Computed maximum atomic spin moment, gap between filled and empty levels and change in volume per atom for point defects in crystals that contain aluminium

The table lists the maximum atomic spin moment, gap between filled and empty levels and change in volume per atom of 9 point defects in crystals that contain aluminium. All values were calculated with r2SCAN in VASP 6.6.1.

| crystal | crystal structure | defect | max. spin moment of an atom (μB) | gap between filled and empty levels (eV) | change in volume (%) |
|---|---|---|---|---|---|
| KAlSiO4 | P31c | 25% Ba | 0.06 | 0.00 | -0.20 |
| AlBN2 | P3m1 | 25% Si | 0.15 | 0.30 | 5.81 |
| Al5GaN6 | P31m | Si-doped, cell of 36 atoms | 0.22 | 0.00 | 4.91 |
| AlAgS2 | I-42d | Sb-doped, cell of 32 atoms | 0.25 | 0.40 | 2.40 |
| YAlO3 | R32 | Sn-doped, cell of 40 atoms | 0.31 | 0.62 | 2.43 |
| Al2SiO5 | P-1 | Zn-doped, cell of 32 atoms | 0.32 | 0.11 | 1.94 |
| AlN | rock salt | Si-doped, cell of 54 atoms | 0.35 | 0.45 | 0.70 |
| ScAlN2 | Cm | Ti-doped, cell of 24 atoms | 0.60 | 0.39 | -1.52 |
| AlGa3Sb4 | R3m | Ti-doped, cell of 32 atoms | 0.86 | 0.00 | 0.76 |

For these crystals, knowing the maximum atomic spin moment does not help to guess the gap between filled and empty levels.